Crystals that contain antimony: minimum direct gaps from calculation

This table reports the minimum direct gaps of 10 crystals that contain antimony, calculated with optB88-vdW using CP2K 2026.2. Before these calculations, the structures had been relaxed with PBEsol. No calculation is involved in the mean atomic mass, which follows from the composition given by the formula.

| crystal | minimum direct gap (eV) | mean atomic mass (u) |
|---|---|---|
| AlSbN2 (Cm) | 1.353 | 44.19 |
| Al2SbAs (R3m) | 0.528 | 62.66 |
| Al4Sb3P (P-4m2) | 0.924 | 63.02 |
| Al5Sb3As2 (I-4m2) | 0.924 | 65.00 |
| Al7GaSb4As4 (Cm) | 0.531 | 65.33 |
| Ga5SbAs2P2 (I-4m2) | 0.408 | 68.22 |
| Al5In3Sb4As2P2 (Cm) | 0.501 | 73.64 |
| Al5InSb6 (P31m) | 0.978 | 81.69 |
| BiSbS3 (C2) | 1.186 | 85.38 |
| LuNiSb (half-Heusler) | 1.248 | 118.47 |

The smallest minimum direct gap is found for Ga5SbAs2P2 (0.408 eV), the largest minimum direct gap for AlSbN2 (1.353 eV). Here the mean atomic mass and the minimum direct gap appear to be largely unrelated.